The table lists 13 films that contain phosphorus. For each, it gives the electron affinity, band gap and ionisation energy. All values were calculated with WC in GPAW. The structures came from an earlier relaxation. That relaxation used PBEsol.

| crystal | crystal structure | film | electron affinity (eV) | band gap (eV) | ionisation energy (eV) |
|---|---|---|---|---|---|
| Al2GaP3(010) | Imm2 | 17.4 Å | 4.5 | 1.057 | 5.55 |
| InP(110) | zinc blende | 10.4 Å | 4.2 | 0.981 | 5.18 |
| Al2SbP(11-20) | R3m | 10.3 Å | 4.5 | 0.370 | 4.86 |
| In3SbPN(11-20) | P3m1 | 8.1 Å | 4.3 | 0.216 | 4.53 |
| B3AsP2(110) | – | 10 Å, As at the surface | 4.8 | 0.432 | 5.21 |
| Ga2InP3(010) | Imm2 | 11.8 Å | 4.5 | 0.826 | 5.29 |
| AlGaInP3(010) | Cm | 7.9 Å | 4.1 | 1.330 | 5.42 |
| AlP(11-20) | wurtzite | 5.8 Å | 4.5 | 1.251 | 5.79 |
| Na3PTeS3(001) | – | 14 Å, Te at the surface | 4.0 | 1.638 | 5.62 |
| In3SbAsP(100) | Imm2 | 10.9 Å | 4.0 | 0.536 | 4.58 |
| AlIn3P4(11-20) | P3m1 | 10.2 Å | 3.9 | 1.466 | 5.39 |
| Al2GaIn2P5(010) | Cm | 7.9 Å | 4.1 | 1.360 | 5.45 |
| BP(10-10) | wurtzite | 8.3 Å | 4.2 | 0.713 | 4.96 |

The top value of the ionisation energy belongs to AlP(11-20): 5.79 eV. The bottom value belongs to In3SbPN(11-20): 4.53 eV. A higher ionisation energy mostly goes with a larger band gap. The link is not strict.

Al2GaP3(010) and AlIn3P4(11-20) break this trend. Al2GaP3(010) has the higher ionisation energy of the two, 5.55 eV against 5.39 eV. Yet its band gap is smaller: 1.057 eV against 1.466 eV. The same kind of exception appears with B3AsP2(110) and BP(10-10). B3AsP2(110) has the higher ionisation energy of the two. It has 5.21 eV, and BP(10-10) has 4.96 eV. The band gap of B3AsP2(110) is nonetheless smaller. B3AsP2(110) has 0.432 eV, and BP(10-10) has 0.713 eV. Consider the crystals that contain antimony. There are 3 of them. On average their ionisation energy is 4.66 eV, against 5.39 eV for the others.